This table lists 11 films with (100) faces that contain oxygen with their electron affinity and band gap. All values were calculated with PBEsol in VASP.

```
crystal          crystal structure                    film  electron affinity (eV)  band gap (eV)
PbO2(100)                     Pbcn                  10.1 Å                   7.562           0.18
IrWO4(100)                 P-42_1m                   9.2 Å                   5.140           0.23
AlIn2Cu3O6(100)               C2/m                  10.1 Å                   4.659           0.35
ZrSeO(100)                  P4/nmm                   7.3 Å                   3.945           1.11
TaNO(100)                   P2_1/c                  14.7 Å                   5.263           1.59
TiO2(100)                     C2/m                  11.6 Å                   4.379           1.72
HfTiO4(100)                   P2_1                  14.6 Å                   5.021           2.29
LaGaO3(100)                   Pnma                   8.3 Å                   3.381           2.66
LiSiNO(100)                 Pca2_1                   5.2 Å                   2.421           3.49
YAlO3(100)                    Pnma                  10.7 Å                   2.765           3.58
HfO2(100)                        –  12 Å, O at the surface                   3.725           3.97
```

On the whole, electron affinity and band gap move in opposite directions: where the electron affinity is larger, the band gap tends to be smaller. One exception is HfTiO4(100): its electron affinity is larger than that of ZrSeO(100) (5.021 eV against 3.945 eV), yet its band gap is larger, at 2.29 eV against 1.11 eV. Of all entries, HfO2(100) has the largest band gap (3.97 eV) and PbO2(100) the smallest (0.18 eV).